## Crystals of space group Amm2: band gaps

The band gaps given here for 6 crystals of space group Amm2 are computed values. They come from PW91 calculations carried out with Quantum ESPRESSO. The geometries used here come from an earlier relaxation with PBE. The column for mean atomic mass needs no calculation. The formula of each crystal determines it.

| crystal | mean atomic mass (u) | band gap (eV) |
|---|---|---|
| ZrHf3O8 | 62.89 | 4.45 |
| MgZn3O4 | 35.56 | 1.30 |
| BaB2C6 | 25.67 | 0.40 |
| CsB2C6 | 25.18 | 0.00 |
| RbB2C6 | 19.91 | 0.00 |
| KB2C6 | 14.75 | 0.00 |

There is a tendency for mean atomic mass and band gap to move in the same direction. Crystals with a higher mean atomic mass mostly show a larger band gap. With PW91, calculated band gaps tend to come out smaller than measured band gaps.